Calculated values: band gap and effective hole mass of crystals that contain lead

The following 9 crystals that contain lead are shown with band gap and effective hole mass. The calculations used LDA and were run in FLEUR MaX-R8.1. The geometries come from an earlier relaxation with rev-vdW-DF2.

| crystal | structure | band gap (eV) | hole mass (mₑ) |
|---|---|---|---|
| Pb2SeS | Amm2 | 0.6 | 0.21 |
| SnPbO2 | P4/nmm | 0.6 | 1.75 |
| HgPbS2 | R3m | 0.7 | 0.86 |
| PbS | Cmcm | 0.9 | 0.19 |
| PbO | P4/nmm | 1.2 | 3.18 |
| MgPbI4 | R-3m | 1.4 | 0.91 |
| SnPbI4 | P2/m | 1.8 | 0.78 |
| SnPbCl4 | P2/m | 2.0 | 1.13 |
| PbI2 | R-3m | 2.0 | 0.80 |

In this table, the effective hole mass does not clearly track the band gap. Of these crystals, PbO has the largest effective hole mass, at 3.18 mₑ. PbS has the smallest effective hole mass, at 0.19 mₑ. Averaged over the 3 crystals that contain sulfur, the effective hole mass is 0.42 mₑ. For the others it is 1.43 mₑ.